# The density and minimum direct gap of crystals of four elements

Below you will find 14 crystals of four elements, each with its density and minimum direct gap. These numbers were calculated, not measured: the method is PBE, and the program is VASP.

```
crystal              density (g/cm³)  minimum direct gap (eV)
Zn2HgSe2S (Imm2)                5.86                      0.3
ZnCd2Te2Se (Imm2)               5.44                      0.5
CsSnBrCl2 (P4/mmm)              3.57                      0.7
Sr7CaSn8O24 (Pm-3m)             5.96                      1.0
Sc3AlInN5 (R3m)                 5.13                      1.7
ZnCdPb4O6 (Cm)                  6.91                      1.7
LaScPbO4 (I4mm)                 7.14                      2.1
Sr2Ti3PbO9 (P4/mmm)             6.02                      2.1
Sr2HfTiO6 (P4/mcc)              6.31                      2.6
ZrSiN2O (P2_1)                  3.37                      3.2
CaHf2PbO6 (I-42m)               8.55                      3.4
SrLaInO4 (I4mm)                 6.11                      3.5
Sb2AsPO8 (C2)                   4.04                      3.6
Cs2NaAlF6 (Fm-3m)               4.27                      6.7
```

For this set of crystals, there is no clear link between the minimum direct gap and the density. Of all the crystals in the table, Cs2NaAlF6 has the largest minimum direct gap, 6.7 eV, and Zn2HgSe2S has the smallest, 0.3 eV. On average, the minimum direct gap is 0.8 eV for the 3 crystals that contain zinc and 2.8 eV for the remaining ones. Keep in mind that PBE usually gives volumes slightly larger than measured, and so densities slightly too low.